Minimum direct gaps for a set of crystals that contain aluminium

For 12 crystals that contain aluminium, the minimum direct gaps below were computed with RPBE using SIESTA 5.4.2. The crystal structures were relaxed beforehand with PBEsol. Mean atomic mass comes from the formula, not from the calculations.

```
crystal	structure	minimum direct gap (eV)	mean atomic mass (u)
LiAlO2	P4_12_12	4.9	16.5
Al2SiO5	P-1	5.8	20.3
Al2SiO5	Cmcm	5.8	20.3
Al2O3	Pbcn	5.6	20.4
AlN	zinc blende	4.4	20.5
BaTiAl2O6	R32	1.7	33.5
ZnAl2S4	spinel	2.6	35.4
Al2Ga3InN6	Cm	2.0	38.5
La2ScAlO6	R-3	4.5	44.6
AlGa5P6	Pm	1.7	46.8
Al4Ga4As5P3	Pm	1.3	53.4
AlIn5AsP5	P3m1	0.8	69.2
```

The minimum direct gap mostly falls as the mean atomic mass rises: a higher mean atomic mass tends to come with a smaller minimum direct gap. La2ScAlO6 goes against this: its mean atomic mass is higher than that of BaTiAl2O6 (44.6 u against 33.5 u), yet its minimum direct gap is larger (4.5 eV against 1.7 eV). The 3 crystals that contain phosphorus average 1.3 eV in minimum direct gap, the others 4.1 eV.